For this exercise we calculated the elastic constant C44, Young's modulus and density of 8 crystals of space group P-3m1 with PET-MAD-S 1.6, using UPET 0.3.1, and collected the results in the table.

```
crystal    C44 (GPa)  Young's modulus (GPa)  density (g/cm³)
V3WAs4        168.75                 254.69              8.7
AlGaAg2O4      15.37                 144.32              6.8
Zr3C2          46.78                 183.95              6.2
W2MoO9        191.94                 294.24              6.2
Mg2PbSe3       39.05                  87.65              5.8
LiSbTe2        18.46                  42.88              5.6
Na3ICl2        17.16                  35.51              2.9
LiAl2Cu         9.29                  71.25              2.8
```

Of the crystals in the table, V3WAs4 has the highest density, 8.7 g/cm³, and LiAl2Cu has the lowest, 2.8 g/cm³. In most cases, the crystal with the higher Young's modulus also has the higher density. W2MoO9 and AlGaAg2O4 go against this. The Young's modulus is higher for W2MoO9 (294.24 GPa) than for AlGaAg2O4 (144.32 GPa), whereas the density of W2MoO9, 6.2 g/cm³, is lower than that of AlGaAg2O4, 6.8 g/cm³.